Using LAK in VASP 6.6.1, we computed the lattice parameters a of 8 crystals of the NiAs type. The table summarizes what came out. The mean atomic mass follows from the formula, so it does not depend on the method used.

```
crystal	mean atomic mass (u)	a (Å)
CoB	35	3.17
ScN	29	3.17
NiSb	90	4.00
RhB	57	3.38
ZrN	53	3.22
AlAs	51	3.80
PtB	103	3.75
PtSb	158	4.24
```

In most rows, a higher mean atomic mass is paired with a larger lattice parameter a. Treat this as a tendency, not a rule. RhB and AlAs go against this tendency. The mean atomic mass of RhB (57 u) is higher than that of AlAs (51 u), yet its lattice parameter a (3.38 Å) is smaller than the lattice parameter a of AlAs (3.80 Å).